**Table of elastic constant C33 and Young's modulus, crystals of space group P3m1**

Calculated elastic constant C33 and Young's modulus for 11 crystals of space group P3m1 follow. Method: SevenNet-0, program: SevenNet.

```
crystal      C33 (GPa)  Young's modulus (GPa)
Si5SnC6          381.0                    260
YScAlN3          378.0                    229
Co3NiPt          360.0                     83
ZrHfTiN3         347.7                    283
ScAlIn2N4        222.8                    139
Mg3Cd3Se2S4       81.9                     33
Al2In4Sb5As       69.2                     35
HgCdSe2           63.0                     29
Ge7Pb             61.9                     26
Li6Ga5Cd          59.0                     13
Cd2SbBr           37.8                     17
```

ZrHfTiN3 has the highest Young's modulus, 283 GPa. Li6Ga5Cd has the lowest, 13 GPa. As a rule, the Young's modulus is higher in crystals whose elastic constant C33 is higher. YScAlN3 and ZrHfTiN3 break the pattern. Elastic constant C33: 378.0 GPa for YScAlN3, 347.7 GPa for ZrHfTiN3. Young's modulus: 229 GPa for YScAlN3, 283 GPa for ZrHfTiN3, so the Young's modulus of YScAlN3 is lower. The 3 crystals that contain nitrogen have a mean Young's modulus of 217 GPa. The others average 62 GPa.